**Crystals that contain boron and their density of states near the Fermi level, mean nearest-neighbour distance and formation energy**

Below, the table shows the density of states near the Fermi level, mean nearest-neighbour distance and formation energy of 19 crystals that contain boron, as we calculate them with PBEsol in VASP 6.6.1. We do not calculate the mean atomic mass. We take it from the formula of each crystal.

| crystal | DOS within 0.2 eV of the Fermi level (states/eV per atom) | mean nearest-neighbour distance (Å) | formation energy (eV/atom) | mean atomic mass (u) |
|---|---|---|---|---|
| Fe3CoB4 (Pm) | 0.714 | 1.9507 | -0.45 | 33.7 |
| W3Mo3B2P2 (Amm2) | 0.546 | 2.2570 | -0.30 | 92.3 |
| YPt3B (R-3m) | 0.465 | 2.3016 | -0.75 | 137.0 |
| FePtB2 (Amm2) | 0.447 | 2.0147 | -0.17 | 68.1 |
| MoB (Cmcm) | 0.445 | 2.0734 | -0.55 | 53.4 |
| MnCo2NiB4 (Pm) | 0.431 | 1.9566 | -0.45 | 34.3 |
| RuB2 (P6_3/mmc) | 0.349 | 1.9572 | -0.31 | 40.9 |
| Nb2BS (P6_3/mmc) | 0.342 | 2.3297 | -0.98 | 57.2 |
| BP (WC type) | 0.300 | 2.1713 | 0.78 | 20.9 |
| AlGaB2Sb4 (Pmm2) | 0.296 | 2.4843 | 0.63 | 75.7 |
| AlGaB2P4 (Pmm2) | 0.289 | 2.1455 | 0.29 | 30.3 |
| ZnFeB8 (C2/m) | 0.264 | 1.7716 | 0.24 | 20.8 |
| YAg2B2C (I4/mmm) | 0.250 | 1.9461 | -0.11 | 56.4 |
| In3BSbP3 (P3m1) | 0.226 | 2.4277 | 0.23 | 71.2 |
| In2B2Sb3P (P3m1) | 0.193 | 2.3138 | 0.31 | 80.9 |
| RbB3C5 (Amm2) | 0.183 | 1.6443 | 0.16 | 19.8 |
| AlInB2Sb4 (Cm) | 0.135 | 2.4041 | 0.39 | 81.3 |
| InBH4S (F-43m) | 0.113 | 1.6542 | 0.17 | 23.1 |
| B4PN3 (P3m1) | 0.079 | 1.6073 | -0.73 | 14.5 |

As a rule, the table shows a higher mean atomic mass for crystals whose mean nearest-neighbour distance is larger. Compared with YAg2B2C, BP goes against the trend. It has a larger mean nearest-neighbour distance, 2.1713 Å instead of 1.9461 Å, and still its mean atomic mass of 20.9 u is lower than the 56.4 u of YAg2B2C. Likewise, AlGaB2Sb4 does not follow the tendency when we compare it with YPt3B. Its mean nearest-neighbour distance is larger, 2.4843 Å against 2.3016 Å, but its mean atomic mass is lower, 75.7 u against 137.0 u.